Point defects in crystals that contain hafnium: defect formation energy, maximum shift of a host atom, outward shift of the neighbours and density of states near the Fermi level

Below you'll find defect formation energy, maximum shift of a host atom, outward shift of the neighbours and density of states near the Fermi level for 15 point defects in crystals that contain hafnium. These are calculated values. I used Quantum ESPRESSO with PBEsol.

| crystal | crystal structure | defect | defect formation energy (eV) | max. shift of a host atom (Å) | mean outward shift of neighbours (Å) | DOS within 0.4 eV of the Fermi level (states/eV per atom) |
|---|---|---|---|---|---|---|
| HfCo2 | cubic Laves | Co-on-Hf antisite, cell of 24 atoms | 1.8 | 0.223 | -0.053 | 1.272 |
| ZrHfMo2Si2 | Pmc2_1 | Hf-on-Zr antisite, cell of 24 atoms | 0.1 | 0.009 | -0.005 | 0.456 |
| HfTiVN3 | P3m1 | Ti vacancy, cell of 23 atoms | 3.2 | 0.179 | 0.055 | 0.392 |
| ZrHfTi2N4 | Pmmm | N vacancy (next to 2 Hf and 4 Ti), cell of 31 atoms | 3.0 | 0.130 | 0.110 | 0.391 |
| Hf2Ti2NbN5 | Cm | Ti-on-Hf antisite (site 2 of 2), cell of 30 atoms | 0.0 | 0.074 | -0.028 | 0.385 |
| Hf2NbN3 | Immm | N vacancy (site 2 of 2), cell of 29 atoms | 3.1 | 0.102 | 0.008 | 0.363 |
| Zr2Hf3N5 | C2/m | Hf-on-Zr antisite, cell of 30 atoms | 0.1 | 0.042 | -0.038 | 0.313 |
| Zr2HfTiN4 | R3m | Hf vacancy, cell of 31 atoms | 3.4 | 0.114 | 0.089 | 0.312 |
| ZrHfC2 | R-3m | Zr vacancy, cell of 27 atoms | 9.5 | 0.105 | 0.105 | 0.295 |
| Zr2HfCN2 | P3m1 | N vacancy (next to 6 Zr), cell of 23 atoms | 3.4 | 0.059 | 0.055 | 0.285 |
| HfTiCN | R3m | N vacancy (next to 3 Hf and 3 Ti), cell of 31 atoms | 3.2 | 0.082 | 0.046 | 0.274 |
| ZrHfN2 | P-6m2 | Hf-on-Zr antisite, cell of 36 atoms | 0.0 | 0.020 | -0.019 | 0.247 |
| ZrHf2CN2 | Imm2 | Zr vacancy, cell of 29 atoms | 4.6 | 0.111 | 0.090 | 0.212 |
| Hf4CN3 | Cmmm | Hf vacancy (next to 2 C and 4 N), cell of 31 atoms | 4.1 | 0.105 | 0.085 | 0.208 |
| Zr3HfC3N | R3m | Hf-on-Zr antisite (site 1 of 3), cell of 32 atoms | -0.2 | 0.013 | -0.013 | 0.182 |

Crystals with a larger outward shift of the neighbours mostly have a higher defect formation energy as well. It's a tendency, not a rule. Compare the N vacancy in ZrHfTi2N4 with the N vacancy in Zr2HfCN2. The N vacancy in ZrHfTi2N4 has a larger outward shift of the neighbours (0.110 Å against 0.055 Å). Its defect formation energy, though, is lower: 3.0 eV against 3.4 eV.

Of these crystals, 6 contain carbon. Their mean defect formation energy is 4.1 eV, against 1.6 eV for the rest. The defect formation energy ranges from -0.2 eV for the Hf-on-Zr antisite in Zr3HfC3N to 9.5 eV for the Zr vacancy in ZrHfC2.